Computed elastic constant C11, elastic constant C33 and longitudinal speed of sound of crystals of two elements

For 7 crystals of two elements I calculated the elastic constant C11, elastic constant C33 and longitudinal speed of sound with PET-OMat-S+D3(BJ), running the calculations in UPET 0.3.1. The results are in the table that follows.

| crystal | structure | C11 (GPa) | C33 (GPa) | longitudinal speed of sound (km/s) |
|---|---|---|---|---|
| Ga2Te5 | I4/m | 49.55 | 63 | 2.88 |
| InSb | wurtzite | 61.57 | 80 | 3.27 |
| CdTe | wurtzite | 57.72 | 68 | 3.15 |
| GaN | wurtzite | 339.99 | 377 | 7.37 |
| BaCl2 | P-62m | 56.89 | 51 | 3.77 |
| Bi3Sb5 | R3m | 72.67 | 50 | 2.84 |
| ZrO2 | P4_2/nmc | 364.68 | 286 | 6.82 |

- A higher longitudinal speed of sound usually goes with a higher elastic constant C33 here.
- BaCl2 and CdTe go against this: with 3.77 km/s against 3.15 km/s, BaCl2 has the higher longitudinal speed of sound, while its elastic constant C33 (51 GPa) is lower than that of CdTe (68 GPa).
- The longitudinal speed of sound ranges from 2.84 km/s for Bi3Sb5 to 7.37 km/s for GaN.